## Point defects in crystals that contain aluminium: substitution energy and distance to the site's neighbours

Calculated with PET-OMat-S in UPET 0.3.1, the substitution energy and distance to the site's neighbours of 8 point defects in crystals that contain aluminium are listed here.

```
crystal      crystal structure                                                             defect  substitution energy (eV)  mean distance to neighbours (Å)
Zn2Al3                    Immm                                         Hg-doped, cell of 35 atoms                     0.511                           2.9278
Al6Co3NiRu2               Pmmm                                         Ga-doped, cell of 24 atoms                     0.660                           2.6938
Al2CoCu                 P4/mmm                                         Si-doped, cell of 32 atoms                     0.481                           2.6747
LiAl2Rh                Heusler                                         Ge-doped, cell of 32 atoms                     0.541                           2.5903
GaAlN2                    P3m1                                         Si-doped, cell of 48 atoms                     6.193                           2.2391
AlN                  rock salt                                         Fe-doped, cell of 32 atoms                     3.456                           2.0455
GaAl3N4                  P-42m  Sn-doped, −3% biaxial strain in the (001) plane, cell of 32 atoms                     2.371                           2.0387
LaAlO3                    Imma                                         Ge-doped, cell of 40 atoms                     4.622                           1.9092
```

Broadly, distance to the site's neighbours falls as substitution energy rises. Si-doped GaAlN2 and Sn-doped GaAl3N4 go against this tendency. The substitution energy of Si-doped GaAlN2 is 6.193 eV and that of Sn-doped GaAl3N4 is 2.371 eV, but the distance to the site's neighbours of Si-doped GaAlN2, 2.2391 Å, is larger than that of Sn-doped GaAl3N4, 2.0387 Å. The distance to the site's neighbours is largest for Hg-doped Zn2Al3 and smallest for Ge-doped LaAlO3. The distance to the site's neighbours averages 2.1078 Å among the 3 crystals that contain nitrogen and 2.5592 Å among the rest.